**Crystals with the antifluorite structure that contain platinum: density of states near the Fermi level and Fermi velocity**

The density of states near the Fermi level and Fermi velocity shown here for 6 crystals with the antifluorite structure that contain platinum come from LDA calculations run in FLEUR MaX-R8.1. Structures used here come from an earlier relaxation with PBE. The column for mean atomic mass is derived from the formula alone.

```
crystal  DOS within 0.2 eV of the Fermi level (states/eV per atom)  mean atomic mass (u)  mean Fermi velocity (×10⁵ m/s)
Hg2Pt                                                         0.35                   199                          10.195
In2Pt                                                         0.41                   142                          10.683
Pt2Si                                                         0.58                   139                           5.062
Ga2Pt                                                         0.45                   112                           9.347
Zn2Pt                                                         0.29                   109                          10.358
Al2Pt                                                         0.40                    83                           9.906
```

Where the Fermi velocity is higher, the density of states near the Fermi level tends to be lower. Against the tendency, In2Pt has a higher Fermi velocity than Hg2Pt (10.683 ×10⁵ m/s against 10.195 ×10⁵ m/s) and still a density of states near the Fermi level that is higher, 0.41 states/eV per atom against 0.35 states/eV per atom. Fermi velocity ranges from 5.062 ×10⁵ m/s for Pt2Si to 10.683 ×10⁵ m/s for In2Pt. Down the group, with all else equal, the Fermi velocity shows no steady trend: Al2Pt 9.906 ×10⁵ m/s, Ga2Pt 9.347 ×10⁵ m/s, In2Pt 10.683 ×10⁵ m/s.